Below are 11 crystals that contain antimony, each with its minimum optical phonon frequency, maximum zone-centre phonon frequency without LO shift and mean nearest-neighbour distance as calculated with PET-MAD-S 1.6+D3(BJ) in UPET.

| crystal | min. optical phonon at Γ (cm⁻¹) | max. phonon at Γ, no LO shift (cm⁻¹) | mean nearest-neighbour distance (Å) |
|---|---|---|---|
| BiSbTe3 (P2/m) | 39 | 168.33 | 3.0443 |
| Sb4Te5Se (C2/m) | 38 | 181.92 | 2.9976 |
| Mg3Sb2 (P-3m1) | 80 | 256.00 | 2.8615 |
| BiSb3Te2Se4 (Pm) | 38 | 202.18 | 2.8353 |
| YGaSb2 (P3m1) | -33 | 194.00 | 2.7450 |
| Sb2SeSI2 (P2_1/m) | 28 | 316.01 | 2.7400 |
| AlGa2Sb3 (Imm2) | 57 | 320.81 | 2.6463 |
| In3SbAsP (P3m1) | 36 | 306.31 | 2.6154 |
| AuSbF4 (Cmmm) | -245 | 430.43 | 2.2186 |
| Al2Ga3SbAs3N3 (P31m) | 14 | 650.54 | 2.0892 |
| InB5Sb3N3 (C2) | -64 | 1428.95 | 1.7178 |

The mean nearest-neighbour distance ranges from 1.7178 Å for InB5Sb3N3 up to 3.0443 Å for BiSbTe3. Crystals with a larger mean nearest-neighbour distance mostly have a lower maximum zone-centre phonon frequency without LO shift. Mg3Sb2 and YGaSb2 go against this. Mg3Sb2 has the larger mean nearest-neighbour distance, 2.8615 Å to 2.7450 Å, while its maximum zone-centre phonon frequency without LO shift of 256.00 cm⁻¹ is higher than the 194.00 cm⁻¹ of YGaSb2.

In the table, imaginary phonon frequencies are listed as negative numbers. So any row with a negative value describes a structure that is not stable in this form.